The table lists maximum shift of a host atom and defect formation energy for 9 point defects in crystals that contain silicon, calculated at the PET-OMat-S level with UPET.

| crystal | crystal structure | defect | max. shift of a host atom (Å) | defect formation energy (eV) |
|---|---|---|---|---|
| W2MoSi6 | C222 | Mo-on-W antisite, cell of 36 atoms | 0.0 | −0.6 |
| TaWSi4 | Cmmm | Ta-on-W antisite, cell of 36 atoms | 0.0 | −0.3 |
| Si4Ge5Sn | Cm | Sn-on-Si antisite (site 4 of 4), cell of 30 atoms | 0.2 | 0.2 |
| Co3NiSi8 | Pmmm | Si vacancy (next to 4 Co), cell of 23 atoms | 0.2 | 2.0 |
| SiO2 | rutile | O vacancy, cell of 23 atoms | 0.1 | 2.4 |
| SiGe3 | R-3m | Ge vacancy (site 2 of 3), +1% biaxial strain in the (0001) plane, cell of 31 atoms | 0.3 | 2.5 |
| Si5Sn3 | P-43m | Si vacancy (next to 4 Si), cell of 31 atoms | 0.4 | 3.2 |
| WMoSi3Ge | P4mm | Mo vacancy, cell of 23 atoms | 0.1 | 3.3 |
| Si3Ge5 | R3m | Ge interstitial, cell of 33 atoms | 1.5 | 3.4 |

For the 3 crystals that contain tungsten, the mean maximum shift of a host atom comes to 0.0 Å, while the other crystals give 0.5 Å. A larger maximum shift of a host atom generally goes with a higher defect formation energy across these crystals. Compare the Sn-on-Si antisite in Si4Ge5Sn with the O vacancy in SiO2: the maximum shift of a host atom is 0.2 Å against 0.1 Å, while the defect formation energy is 0.2 eV against 2.4 eV, so the defect formation energy of the Sn-on-Si antisite in Si4Ge5Sn is lower despite its larger maximum shift of a host atom.

Each defect is neutral, and atoms that are added or removed are exchanged with the pure elements.